For 8 films that contain zirconium, we calculated the surface energy, mean nearest-neighbour distance and ionisation energy with PBEsol as implemented in Quantum ESPRESSO 7.5.

```
crystal          crystal structure    film  surface energy (J/m²)  mean nearest-neighbour distance (Å)  ionisation energy (eV)
ZrTiO4(010)                   P2/c  15.4 Å                    0.7                                1.912                   7.937
ZrO2(100)                   Pca2_1   7.9 Å                    1.4                                2.019                   7.345
ZrHfO4(010)                     Pc  10.5 Å                    1.5                                2.009                   7.236
ZrCu2WO6(11-20)                R-3   7.8 Å                    1.0                                1.867                   5.632
BaSrZrTiO6(100)                I-4   5.7 Å                    0.9                                2.016                   4.972
ZrPtGe(110)           half-Heusler   4.3 Å                    2.0                                2.547                   4.082
ZrPtSi(110)           half-Heusler  10.7 Å                    2.2                                2.546                   3.903
Ba2ZrO4(001)                I4/mmm   6.7 Å                    0.6                                2.308                   3.794
```

Of all crystals listed, ZrPtGe(110) has the largest mean nearest-neighbour distance (2.547 Å), while ZrCu2WO6(11-20) has the smallest mean nearest-neighbour distance (1.867 Å). A higher ionisation energy generally goes with a smaller mean nearest-neighbour distance, although not in every case. ZrO2(100) and ZrCu2WO6(11-20) run against this tendency. ZrO2(100) has the higher ionisation energy of the two (7.345 eV against 5.632 eV), yet its mean nearest-neighbour distance is larger (2.019 Å against 1.867 Å). The same kind of deviation occurs for ZrPtGe(110) and Ba2ZrO4(001). ZrPtGe(110) shows the higher ionisation energy of the two, 4.082 eV compared with 3.794 eV. Its mean nearest-neighbour distance is still larger than that of Ba2ZrO4(001), 2.547 Å compared with 2.308 Å.